Data set: mean nearest-neighbour distance and surface energy of films that contain silver

MACE 0.3.16 was used with MACE-MPA-0 to calculate the mean nearest-neighbour distance and surface energy of the 14 films that contain silver tabulated below.

| crystal | crystal structure | film | mean nearest-neighbour distance (Å) | surface energy (J/m²) |
|---|---|---|---|---|
| AgW4(110) | I4/mmm | 9.1 Å | 2.61 | 2.2 |
| Mn2NiAg(110) | P4/mmm | 6.1 Å | 2.56 | 1.4 |
| Al2CoAg(110) | P4/mmm | 6.0 Å | 2.52 | 1.3 |
| ThAgPO(100) | P4/nmm | 9.9 Å | 2.42 | 1.3 |
| InAgO2(10-10) | R-3m | 4.7 Å | 2.10 | 1.3 |
| AlCuAg(100) | I4mm | 14.2 Å | 2.58 | 1.2 |
| Ag5Au4(100) | I4/mmm | 8.6 Å | 2.86 | 0.9 |
| Li2AlAg(110) | F-43m | 6.6 Å | 2.66 | 0.8 |
| AgAu(10-10) | R-3m | 6.8 Å | 2.83 | 0.8 |
| Ag3O4(010) | P2_1/c | 4.6 Å | 2.02 | 0.7 |
| InAgAu3(11-20) | P3m1 | 9.2 Å | 2.79 | 0.6 |
| ZnAg2SiSe4(100) | I-4 | 9.0 Å | 2.37 | 0.4 |
| CoAgAs4(11-20) | R-3m | 8.4 Å | 2.46 | 0.4 |
| Li2AgBr3(010) | C2/m | 6.0 Å | 2.67 | 0.2 |

Across the set, mean nearest-neighbour distance ranges from 2.02 Å for Ag3O4(010) to 2.86 Å for Ag5Au4(100). Across these entries, surface energy does not follow mean nearest-neighbour distance in any obvious way. Although their mean nearest-neighbour distance is almost identical, 2.61 Å for AgW4(110) and 2.58 Å for AlCuAg(100), the two differ markedly in surface energy: 2.2 J/m² against 1.2 J/m².